## Point defects in crystals that contain manganese, calculated density of states near the Fermi level and maximum atomic spin moment

The table below lists the density of states near the Fermi level and maximum atomic spin moment of 8 point defects in crystals that contain manganese, calculated with SCAN in VASP 6.6.1. We did not relax the structures with the same method: that step was done with PBEsol.

| crystal | crystal structure | defect | DOS within 0.4 eV of the Fermi level (states/eV per atom) | max. spin moment of an atom (μB) |
|---|---|---|---|---|
| MnRhAs | P-62m | 16.7% Cu | 0.47 | 3.764 |
| MnNi2Si | Heusler | Si vacancy, cell of 31 atoms | 0.56 | 3.663 |
| MnNi6Pd | P4/mmm | 16.7% Zn | 0.83 | 3.606 |
| MnCo4Ni3 | P-4m2 | 25% Fe | 0.78 | 3.442 |
| MnB2 | P6/mmm | O interstitial, cell of 25 atoms | 0.25 | 3.042 |
| Mn3Ge | P6_3/mmc | Mn vacancy, cell of 23 atoms | 0.67 | 2.874 |
| MnS2 | Pa-3 | S vacancy, cell of 23 atoms | 0.40 | 2.819 |
| Mn3Fe4 | R-3m | 25% Co | 0.91 | 2.397 |

Sorting by the maximum atomic spin moment does not put the density of states near the Fermi level in any recognisable order here. Mn3Fe4 with 25% Co has the highest density of states near the Fermi level in the table, 0.91 states/eV per atom, and the O interstitial in MnB2 the lowest, 0.25 states/eV per atom.